Listed here are 11 crystals that contain zirconium with their band gaps, calculated at the HSEsol level using VASP 6.6.1. The geometry of each crystal comes from a prior relaxation with PBEsol. I obtained the mean atomic mass from the formula, not from the calculations.

```json
[
  {"crystal": "ZrCoBi (half-Heusler)", "mean atomic mass (u)": 120, "band gap (eV)": 1.4},
  {"crystal": "ZrPtGe (half-Heusler)", "mean atomic mass (u)": 120, "band gap (eV)": 1.6},
  {"crystal": "K2ZrSb2S6 (P-3)", "mean atomic mass (u)": 55, "band gap (eV)": 2.2},
  {"crystal": "ZrTiO4 (I-4m2)", "mean atomic mass (u)": 34, "band gap (eV)": 3.7},
  {"crystal": "ZrTiPb2O6 (R3m)", "mean atomic mass (u)": 65, "band gap (eV)": 4.1},
  {"crystal": "ZrHfSn2O8 (Pm)", "mean atomic mass (u)": 53, "band gap (eV)": 4.3},
  {"crystal": "ZrHfSn2O8 (C222)", "mean atomic mass (u)": 53, "band gap (eV)": 4.8},
  {"crystal": "ZrO2 (fluorite)", "mean atomic mass (u)": 41, "band gap (eV)": 5.0},
  {"crystal": "Zr3GeO8 (Cm)", "mean atomic mass (u)": 40, "band gap (eV)": 5.3},
  {"crystal": "Li2ZrO3 (C2/c)", "mean atomic mass (u)": 26, "band gap (eV)": 5.5},
  {"crystal": "BaZrB2O6 (R-3)", "mean atomic mass (u)": 35, "band gap (eV)": 6.1}
]
```

As a tendency, the mean atomic mass and the band gap run in opposite directions: the crystals whose mean atomic mass is higher mostly have a band gap that is smaller. The tendency does not hold for ZrHfSn2O8 (C222) and ZrTiO4. The mean atomic mass is 53 u for ZrHfSn2O8 (C222) and 34 u for ZrTiO4, so it is higher for ZrHfSn2O8 (C222), whereas the band gap of ZrHfSn2O8 (C222) (4.8 eV) is larger than that of ZrTiO4 (3.7 eV). Averaged over the 8 crystals that contain oxygen, the band gap is 4.8 eV. For the rest of the table, the mean is 1.7 eV. Of the crystals in the table, BaZrB2O6 has the largest band gap (6.1 eV) and ZrCoBi the smallest (1.4 eV).

Such calculations cannot establish that all of these crystals can be made. Some of them have only been described on paper.